Crystals that contain nitrogen compared by formation energy and mean nearest-neighbour distance

This entry collects calculated values of the formation energy and mean nearest-neighbour distance for 12 crystals that contain nitrogen. All calculations were carried out in the unnamed code at the HSE06 level.

```json
[
  {"crystal": "Zn3GaN4", "structure": "P-43m", "formation energy (eV/atom)": 0.541, "mean nearest-neighbour distance (Å)": 1.943},
  {"crystal": "AlIn5As3N3", "structure": "P3m1", "formation energy (eV/atom)": 0.030, "mean nearest-neighbour distance (Å)": 2.291},
  {"crystal": "Mo3N", "structure": "P6_322", "formation energy (eV/atom)": -0.141, "mean nearest-neighbour distance (Å)": 2.064},
  {"crystal": "AlIn3As3N", "structure": "P3m1", "formation energy (eV/atom)": -0.142, "mean nearest-neighbour distance (Å)": 2.402},
  {"crystal": "Ga3BP3N", "structure": "Cm", "formation energy (eV/atom)": -0.228, "mean nearest-neighbour distance (Å)": 1.991},
  {"crystal": "AlGa3As3N", "structure": "P3m1", "formation energy (eV/atom)": -0.247, "mean nearest-neighbour distance (Å)": 2.265},
  {"crystal": "VW3CN3", "structure": "P3m1", "formation energy (eV/atom)": -0.343, "mean nearest-neighbour distance (Å)": 2.140},
  {"crystal": "HfMo3N4", "structure": "I4/mmm", "formation energy (eV/atom)": -0.426, "mean nearest-neighbour distance (Å)": 2.146},
  {"crystal": "Zn2GaPN4", "structure": "I-4", "formation energy (eV/atom)": -0.513, "mean nearest-neighbour distance (Å)": 1.786},
  {"crystal": "Sc2Ga2InN5", "structure": "C2/m", "formation energy (eV/atom)": -0.759, "mean nearest-neighbour distance (Å)": 2.150},
  {"crystal": "TaN", "structure": "NiAs type", "formation energy (eV/atom)": -1.199, "mean nearest-neighbour distance (Å)": 2.201},
  {"crystal": "AlN", "structure": "P4_2/mnm", "formation energy (eV/atom)": -1.476, "mean nearest-neighbour distance (Å)": 1.862}
]
```

At the upper end of the mean nearest-neighbour distance values stands AlIn3As3N, with 2.402 Å. At the lower end stands Zn2GaPN4, with 1.786 Å. No consistent relation between the formation energy and the mean nearest-neighbour distance can be seen in these data.